Crystals of space group Amm2, product of resistivity and mean free path, shear modulus, phonon-limited resistivity at 300 K and electron mean free path at 300 K

The 12 crystals of space group Amm2 in the table are listed with their product of resistivity and mean free path, shear modulus, phonon-limited resistivity at 300 K and electron mean free path at 300 K. These were obtained from calculations with PBEsol in the unnamed code.

\begin{tabular}{lrrrr}
\hline
crystal & resistivity × mean free path (×10⁻¹⁶ Ω m²) & shear modulus (GPa) & resistivity from phonons at 300 K (μΩ cm) & electron mean free path at 300 K (nm) \\
\hline
WMoSi2Ge2 & 51.37 & 171.35 & 18.4 & 29 \\
Mo2Si3Ge & 53.43 & 179.79 & 17.2 & 32 \\
VWSi2Ge2 & 16.71 & 151.31 & 15.6 & 11 \\
TaWSi2Ge2 & 17.22 & 157.47 & 13.7 & 13 \\
Ta2Si3Ge & 13.04 & 143.94 & 10.0 & 14 \\
ZrTi3N2 & 13.80 & 118.49 & 27.6 & 5 \\
Nb3CN2 & 19.85 & 161.61 & 24.3 & 9 \\
V3CN2 & 16.92 & 158.93 & 23.1 & 8 \\
V2Si3Ge & 11.93 & 132.94 & 11.5 & 11 \\
TiTa2N3 & 13.68 & 219.67 & 29.2 & 5 \\
Ta2VCN2 & 20.45 & 174.20 & 22.1 & 10 \\
HfTi3N2 & 13.52 & 118.51 & 25.3 & 6 \\
\hline
\end{tabular}

Highest value of shear modulus: TiTa2N3, 219.67 GPa. Lowest value: ZrTi3N2, 118.49 GPa. Crystals with a higher shear modulus mostly have a larger product of resistivity and mean free path as well. Compare TiTa2N3 with TaWSi2Ge2: the shear modulus is 219.67 GPa and 157.47 GPa, so TiTa2N3 has the higher shear modulus. The product of resistivity and mean free path of TiTa2N3 (13.68 ×10⁻¹⁶ Ω m²) is nevertheless smaller than that of TaWSi2Ge2 (17.22 ×10⁻¹⁶ Ω m²). Likewise, Ta2Si3Ge has a higher shear modulus than ZrTi3N2 (143.94 GPa vs. 118.49 GPa) and nevertheless a smaller product of resistivity and mean free path (13.04 ×10⁻¹⁶ Ω m² vs. 13.80 ×10⁻¹⁶ Ω m²). With shear modulus values of 171.35 GPa and 174.20 GPa, WMoSi2Ge2 and Ta2VCN2 are nearly alike in this respect, yet their product of resistivity and mean free path is 51.37 ×10⁻¹⁶ Ω m² and 20.45 ×10⁻¹⁶ Ω m², respectively. Averaged over the 4 crystals that contain tantalum, the shear modulus is 173.82 GPa. Averaged over the others, it is 149.12 GPa.